## Surface energy and band gap of films that contain oxygen

For 14 films that contain oxygen I computed the surface energy and band gap with PBEsol. The calculations were carried out in CP2K, and the table summarizes the results.

```json
[
  {"crystal": "IrO2(100)", "crystal structure": "rutile", "film": "11.2 Å", "surface energy (J/m²)": 2.348, "band gap (eV)": 0.00},
  {"crystal": "CoPdO2(100)", "crystal structure": "R-3m", "film": "9.6 Å", "surface energy (J/m²)": 1.331, "band gap (eV)": 0.00},
  {"crystal": "NbVCO(11-20)", "crystal structure": "R3m", "film": "6.1 Å", "surface energy (J/m²)": 2.645, "band gap (eV)": 0.00},
  {"crystal": "La2CuO4(100)", "crystal structure": "I4/mmm", "film": "5.9 Å", "surface energy (J/m²)": 1.122, "band gap (eV)": 0.00},
  {"crystal": "GaInCu2O4(11-20)", "crystal structure": "P-3m1", "film": "4.7 Å", "surface energy (J/m²)": 0.943, "band gap (eV)": 0.19},
  {"crystal": "GeSnO4(010)", "crystal structure": "Cmmm", "film": "6.6 Å", "surface energy (J/m²)": 0.950, "band gap (eV)": 0.98},
  {"crystal": "Sr2InPO6(110)", "crystal structure": "Fm-3m", "film": "5.4 Å", "surface energy (J/m²)": 0.837, "band gap (eV)": 1.88},
  {"crystal": "CdPbO2(010)", "crystal structure": "P2_1/m", "film": "6.0 Å", "surface energy (J/m²)": 0.466, "band gap (eV)": 1.91},
  {"crystal": "GeO2(100)", "crystal structure": "rutile", "film": "4.4 Å", "surface energy (J/m²)": 0.971, "band gap (eV)": 2.55},
  {"crystal": "TiO2(010)", "crystal structure": "Pnma", "film": "7.5 Å", "surface energy (J/m²)": 0.452, "band gap (eV)": 3.28},
  {"crystal": "SiO2(001)", "crystal structure": "P4_32_12", "film": "8.8 Å", "surface energy (J/m²)": 2.072, "band gap (eV)": 3.52},
  {"crystal": "BaSrZrTiO6(100)", "crystal structure": "I-4", "film": "5.7 Å", "surface energy (J/m²)": 1.009, "band gap (eV)": 3.62},
  {"crystal": "HfO2(001)", "crystal structure": "I4_1/amd", "film": "10.5 Å", "surface energy (J/m²)": 1.385, "band gap (eV)": 3.66},
  {"crystal": "AlHO2(010)", "crystal structure": "Pnma", "film": "5.7 Å", "surface energy (J/m²)": 1.572, "band gap (eV)": 4.39}
]
```

I see no systematic connection between the band gap and the surface energy in these data.